For 9 silicon vacancies, the table gives defect formation energy, maximum gap near the Fermi level, maximum shift of a host atom and outward shift of the neighbours. The values come from r2SCAN calculations run in VASP.

| crystal | crystal structure | defect | defect formation energy (eV) | max. gap near the Fermi level (eV) | max. shift of a host atom (Å) | mean outward shift of neighbours (Å) |
|---|---|---|---|---|---|---|
| Si11Sn | Cm | Si vacancy (site 11 of 11), cell of 35 atoms | 1.46 | 0.47 | 2.093 | -0.5 |
| Si13Ge3 | R3m | Si vacancy (site 3 of 5), cell of 31 atoms | 3.22 | 0.47 | 0.853 | 0.2 |
| Si5SnC6 | Cm | Si vacancy (site 1 of 5), cell of 35 atoms | 7.40 | 0.76 | 0.600 | 0.0 |
| Si5GeC6 | P3m1 | Si vacancy (site 3 of 5), cell of 47 atoms | 7.30 | 0.72 | 0.325 | 0.3 |
| Zn2Si2GeO8 | C2/m | Si vacancy, cell of 25 atoms | 12.72 | 2.51 | 0.324 | 0.2 |
| SiC | P3m1 | Si vacancy (site 1 of 5), cell of 39 atoms | 6.55 | 0.73 | 0.322 | 0.3 |
| Zr3SiO8 | P-43m | Si vacancy, cell of 47 atoms | 14.59 | 2.90 | 0.294 | 0.3 |
| Si5GeN8 | Pm | Si vacancy (site 4 of 5), cell of 27 atoms | 11.84 | 2.85 | 0.248 | 0.1 |
| BaSi6N8O | Imm2 | Si vacancy (next to 3 N and 1 O), cell of 31 atoms | 11.96 | 3.40 | 0.193 | 0.1 |

On the whole, maximum gap near the Fermi level runs against maximum shift of a host atom: where the maximum shift of a host atom is larger, the maximum gap near the Fermi level tends to be smaller. The trend does not hold for the Si vacancy in Si5SnC6 and the Si vacancy in Si5GeC6. Although the maximum shift of a host atom of the Si vacancy in Si5SnC6 is larger (0.600 Å versus 0.325 Å), its maximum gap near the Fermi level is larger (0.76 eV versus 0.72 eV). Similar maximum shifts of a host atom (0.324 Å for the Si vacancy in Zn2Si2GeO8, 0.322 Å for the Si vacancy in SiC) do not bring similar maximum gaps near the Fermi level here: 2.51 eV against 0.73 eV. Of all entries, the Si vacancy in Si11Sn has the largest maximum shift of a host atom (2.093 Å) and the Si vacancy in BaSi6N8O the smallest (0.193 Å).

Defect energies here are for neutral defects, with atoms exchanged with the pure elements.